Computed values of elastic constant C11 and formation energy for crystals that contain copper

The table lists the elastic constant C11 and formation energy of 11 crystals that contain copper, all calculated with PET-OMat-S in UPET.

| crystal | structure | C11 (GPa) | formation energy (eV/atom) |
|---|---|---|---|
| La2NiCuSb4 | P-4m2 | 112 | -0.737 |
| Ni2CuAuSn2 | P-3m1 | 161 | -0.073 |
| ZrHfAlCu | F-43m | 69 | 0.190 |
| CoCu | CsCl type | 148 | 0.262 |
| Ga6CuPt | P-6m2 | 48 | -0.123 |
| Co2NiCu4Ir | P4/mmm | 183 | 0.218 |
| Al2Cu5Ag | R-3m | 212 | -0.119 |
| LiCuS | P4_2/mmc | 110 | -0.719 |
| Th2Cu | I4/mcm | 86 | -0.082 |
| NaLaCu10 | P6/mmm | 128 | -0.051 |
| CuGeTeS | R3m | 86 | -0.043 |

No clear relation between the elastic constant C11 and the formation energy was seen in this table. The elastic constant C11 ranged from 48 GPa for Ga6CuPt to 212 GPa for Al2Cu5Ag.